The band gap and volume per atom shown here were obtained from PBE+D3(BJ) calculations in SIESTA for 12 crystals that contain cadmium.

```
crystal,structure,band gap (eV),volume per atom (Å³)
Cd3HgTe4,P-43m,0.506,34.2
MgZnCdHgTe4,I-4,0.902,33.0
Cd4SO3,P-43m,0.000,18.6
CdS,R3m,1.316,25.3
Cd2TeS,P3m1,0.000,29.2
MgZn2CdTe4,Pmm2,1.343,31.5
CdSnO3,R-3,0.833,13.4
Zn2Cd2SeS3,P3m1,0.889,22.7
ZnCdC2O6,R-3,3.310,10.6
CdCO3,R-3c,2.786,11.8
Zn4CdSe5,I-4m2,1.178,24.3
MgCdTe2,P-4m2,1.606,34.4
```

MgCdTe2 came out with the largest volume per atom, 34.4 Å³, and ZnCdC2O6 with the smallest volume per atom, 10.6 Å³. Within this set of crystals, volume per atom and band gap showed no clear connection. The 4 crystals that contain oxygen had a mean volume per atom of 13.6 Å³, while the mean for the remaining crystals was 29.3 Å³.

It was expected that the PBE+D3(BJ) band gaps would be smaller than measured values, as is usually the case.